Crystals of space group R3m that contain sulfur: Poisson's ratio and transverse speed of sound

The Poisson's ratio and transverse speed of sound below were calculated for 10 crystals of space group R3m that contain sulfur with PET-OMat-S, using UPET. Unlike the other columns, the mean atomic mass is taken from the formula.

```
crystal      Poisson's ratio  mean atomic mass (u)  transverse speed of sound (km/s)
ZnAlPS                0.2650                 38.85                             3.621
LiCrSeS               0.2595                 42.49                             2.784
ZnBe3Se3S             0.2414                 45.17                             3.303
Mg3ZnSe3S             0.3309                 50.91                             2.367
Zn3CdHgS5             0.3182                 66.94                             2.240
Mn2TeS                0.3871                 67.38                             1.235
TaCu3SeS3             0.2401                 68.34                             2.117
Cd5Se4S               0.3471                 91.00                             1.732
MgHg4SeS4             0.3483                103.39                             1.596
Cd3Hg2Se3S2           0.3488                103.94                             1.598
```

ZnAlPS tops the table in transverse speed of sound with 3.621 km/s, while Mn2TeS is at the bottom with 1.235 km/s. In most cases, a crystal with a higher transverse speed of sound has a lower mean atomic mass. Cd5Se4S goes against this: its transverse speed of sound is higher than that of Mn2TeS (1.732 km/s against 1.235 km/s), yet its mean atomic mass is higher (91.00 u against 67.38 u). The transverse speed of sound averages 2.883 km/s among the 4 crystals that contain zinc and 1.844 km/s among the rest.